The following values of estimated Vickers hardness and formation energy were obtained from MACE-MPA-0 calculations in MACE 0.3.16 for 10 crystals that contain indium. Whether all of these crystals can actually be made is not settled by calculations of this kind, and some exist only on paper.

```
crystal         structure  estimated Vickers hardness (GPa)  formation energy (eV/atom)
Al3GaInN5             R3m                                14                       -0.91
Al8In2SbAs4P5          Cm                                 5                       -0.44
Al3GaIn2N6             P1                                14                       -0.80
AlGaInP3               Cm                                 6                       -0.41
AlGaInSb3           P-4m2                                 3                       -0.14
In6Sb2P3N            P3m1                                 2                        0.00
Ga2In5As7             R3m                                 3                       -0.25
AlGa2In2Sb3As2         Cm                                 3                       -0.20
In4SbAsP2             R3m                                 3                       -0.17
GaIn3SbAs3           Amm2                                 3                       -0.19
```

The formation energy is highest for In6Sb2P3N, at 0.00 eV/atom, and lowest for Al3GaInN5, at -0.91 eV/atom. Crystals with a higher formation energy tend to have a lower estimated Vickers hardness. The tendency does not hold for every pair. For AlGaInP3, the formation energy is higher than for Al8In2SbAs4P5 (-0.41 eV/atom and -0.44 eV/atom), but the estimated Vickers hardness is higher (6 GPa and 5 GPa). For the 6 crystals that contain antimony, the formation energy averages -0.19 eV/atom. The other crystals average -0.59 eV/atom.